This entry gives mean nearest-neighbour distance and density for 11 crystals of three elements. The values come from PET-OMAD-S calculations in UPET. Mean atomic mass comes from the formula alone, not from the calculations.

\begin{tabular}{lrrr}
\hline
crystal & mean nearest-neighbour distance (Å) & mean atomic mass (u) & density (g/cm³) \\
\hline
Pb2SeS (P4mm) & 2.99 & 131 & 8.0 \\
Ta3NiSi4 (Pm) & 2.41 & 89 & 10.4 \\
Ta2Nb3P5 (Amm2) & 2.52 & 80 & 8.5 \\
WSnO5 (I4mm) & 1.86 & 55 & 4.9 \\
SiGeSn (P3m1) & 2.49 & 73 & 4.8 \\
CsCu4Se3 (P4/mmm) & 2.56 & 78 & 6.4 \\
TaNbAl2 (I4/mmm) & 2.80 & 82 & 8.3 \\
TaCrC2 (P-6m2) & 2.05 & 64 & 9.4 \\
HfWO5 (Pmn2\_1) & 1.89 & 63 & 7.4 \\
WSiGe (C2/m) & 2.61 & 95 & 11.1 \\
TiMoSi4 (Amm2) & 2.49 & 43 & 5.1 \\
\hline
\end{tabular}

A larger mean nearest-neighbour distance mostly goes with a higher mean atomic mass in this table. An example that breaks the trend is CsCu4Se3, whose mean nearest-neighbour distance of 2.56 Å is larger than the 2.41 Å of Ta3NiSi4, but whose mean atomic mass of 78 u is lower than the 89 u of Ta3NiSi4. Ta2Nb3P5 and TiMoSi4 have nearly the same mean nearest-neighbour distance, 2.52 Å and 2.49 Å. Their mean atomic mass differs clearly: 80 u for Ta2Nb3P5, 43 u for TiMoSi4.